# Computed surface energy and mean nearest-neighbour distance of films with (010) faces

Below are the surface energy and mean nearest-neighbour distance of 9 films with (010) faces. All values were calculated at the PET-OMat-S level with UPET 0.3.1.

| crystal | crystal structure | film | surface energy (J/m²) | mean nearest-neighbour distance (Å) |
|---|---|---|---|---|
| Nb2VSn(010) | Ama2 | 7.3 Å | 1.97 | 2.576 |
| IrBi2(010) | P2_1/c | 10.2 Å | 0.61 | 2.708 |
| TaNbC2(010) | R-3m | 7.9 Å | 2.84 | 2.161 |
| ZnCdO2(010) | Pmn2_1 | 12.2 Å | 1.91 | 2.006 |
| WMo2C3(010) | Cm | 7.2 Å | 3.52 | 2.113 |
| TiMo2(010) | P2_1/m | 11.0 Å | 2.38 | 2.628 |
| ZrGe(010) | Pnma | 5.9 Å | 1.43 | 2.657 |
| Ti2CN(010) | C2/m | 7.5 Å | 3.04 | 2.056 |
| MgScGe2(010) | Amm2 | 8.1 Å | 1.04 | 2.680 |

At the upper end of the surface energy values is WMo2C3(010) with 3.52 J/m². At the lower end is IrBi2(010) with 0.61 J/m². Crystals with a higher surface energy tend to have a smaller mean nearest-neighbour distance, although the trend is not strict. Compare TaNbC2(010) with ZnCdO2(010). The surface energy is 2.84 J/m² for TaNbC2(010) and 1.91 J/m² for ZnCdO2(010), so it is higher for TaNbC2(010), yet the mean nearest-neighbour distance of TaNbC2(010), 2.161 Å, is larger than the 2.006 Å of ZnCdO2(010). Averaged over the 3 crystals that contain carbon, the surface energy is 3.13 J/m². For the rest of the table the mean is 1.56 J/m².